### Calculated elastic constant C44, transverse speed of sound and volume per atom for crystals that contain sulfur

The 6 crystals that contain sulfur in the table come with their elastic constant C44, transverse speed of sound and volume per atom. These are AM05 results from VASP 6.6.1.

```
crystal            C44 (GPa)  transverse speed of sound (km/s)  volume per atom (Å³)
PbS (rock salt)           21                              2.08                  26.0
CdS (wurtzite)            16                              1.96                  25.1
WS3 (ReO3 type)           24                              3.07                  24.9
Mg2SeS (P-4m2)            25                              2.53                  24.5
ZnS (wurtzite)            29                              2.88                  19.4
ZnS (zinc blende)         49                              2.91                  19.4
```

A larger volume per atom mostly goes with a lower elastic constant C44 here. PbS and CdS go against this tendency. PbS has the larger volume per atom (26.0 Å³ against 25.1 Å³), but its elastic constant C44 is higher (21 GPa against 16 GPa).